**Properties of crystals that contain oxygen: mean nearest-neighbour distance and density**

This table contains mean nearest-neighbour distance and density of 10 crystals that contain oxygen, computed at the PET-MAD-S 1.6 level with UPET 0.3.1. No calculation is involved in the mean atomic mass, which is fixed by the formula.

```
crystal,structure,mean atomic mass (u),mean nearest-neighbour distance (Å),density (g/cm³)
TlAuO2,R-3m,108.3,2.374,12.337
HfWSiGeO8,P-1,49.3,1.842,8.080
ScBiO3,R3c,60.4,2.106,7.337
HfTi2WO8,Cm,48.8,1.898,6.352
CaIn2O4,spinel,47.7,2.201,5.561
CrWTe2O12,Pmm2,42.7,1.810,5.348
NbWO5,I4mm,51.0,1.870,4.622
Al2O3,Pna2_1,20.4,1.798,3.765
NbAlO4,Imm2,30.6,1.822,3.066
Na4B2O5,C2/c,17.6,1.714,2.622
```

Of the listed crystals, TlAuO2 has the largest mean nearest-neighbour distance, at 2.374 Å, and Na4B2O5 the smallest, at 1.714 Å. Crystals with a larger mean nearest-neighbour distance mostly have a higher mean atomic mass as well. One exception is given by CaIn2O4 and NbWO5, with values of mean nearest-neighbour distance of 2.201 Å and 1.870 Å and values of mean atomic mass of 47.7 u and 51.0 u. Here the crystal with the larger mean nearest-neighbour distance, CaIn2O4, has the lower mean atomic mass.